All entries in the table come from PBEsol calculations in the unnamed code and give the change in volume per atom and maximum gap near the Fermi level of 11 point defects in crystals that contain lanthanum.

```
crystal    crystal structure                      defect  change in volume (%)  max. gap near the Fermi level (eV)
LiLa2FeO6                R-3                     16.7% S                 18.91                                 0.4
LaCO                    C2/m   P-doped, cell of 24 atoms                  2.18                                 1.4
LaTaO4                Cmc2_1                    12.5% Se                 12.03                                 1.9
La3NbO7                 Pnma  Sr-doped, cell of 44 atoms                  0.20                                 3.0
LaAlO3                  R-3c  Zr-doped, cell of 40 atoms                 -0.31                                 3.1
Ba2LaTaO6               C2/m  Ag-doped, cell of 40 atoms                 -0.15                                 3.2
LaYO3                  P-3m1                     16.7% F                  0.99                                 3.2
LaAsO4                I4_1/a  Sb-doped, cell of 60 atoms                  0.90                                 3.6
LaY3O6                  P3m1  Zr-doped, cell of 40 atoms                 -0.82                                 3.8
LaYTa2O8                  C2  Nb-doped, cell of 48 atoms                  0.04                                 3.8
LaLuF6                  P2/m  In-doped, cell of 32 atoms                 -2.86                                 5.4
```

In-doped LaLuF6 has the largest maximum gap near the Fermi level (5.4 eV) and LiLa2FeO6 with 16.7% S the smallest maximum gap near the Fermi level (0.4 eV). In most cases, the larger the change in volume per atom, the smaller the maximum gap near the Fermi level. Compared with Zr-doped LaAlO3, Sb-doped LaAsO4 has a larger change in volume per atom (0.90 % versus -0.31 %) and yet a larger maximum gap near the Fermi level (3.6 eV versus 3.1 eV).